# Computed effective electron mass, static permittivity and refractive index for crystals with the rock-salt structure

Below are effective electron mass, static permittivity and refractive index of 16 crystals with the rock-salt structure. The values come from PBE calculations run in VASP.

```
crystal  electron mass (mₑ)  static relative permittivity  long-wavelength refractive index
MgTe                  0.211                         25.99                             2.977
CaTe                  0.364                         12.97                             2.567
MgSe                  0.285                         19.33                             2.564
AgBr                  0.196                         16.70                             2.425
YbSe                  0.339                         12.38                             2.410
CaSe                  0.403                         12.55                             2.370
YbS                   0.362                         12.04                             2.276
LiH                   0.292                         14.94                             2.099
YbO                   0.457                         17.56                             1.975
MgO                   0.340                         10.68                             1.779
LiCl                  0.471                         14.95                             1.720
RbI                   0.349                          5.73                             1.646
KBr                   0.391                          5.65                             1.580
RbBr                  0.389                          5.67                             1.568
RbF                   0.485                          7.23                             1.435
LiF                   0.874                         10.28                             1.432
```

Refractive index and effective electron mass tend to move in opposite directions: where refractive index is higher, effective electron mass is usually smaller. Compare CaTe and LiH: refractive index is 2.567 and 2.099, effective electron mass is 0.364 mₑ and 0.292 mₑ. So CaTe has the higher refractive index but the larger effective electron mass. Effective electron mass ranges from 0.196 mₑ for AgBr to 0.874 mₑ for LiF. RbF (1.435) and LiF (1.432) are close in refractive index, yet their effective electron mass is 0.485 mₑ and 0.874 mₑ.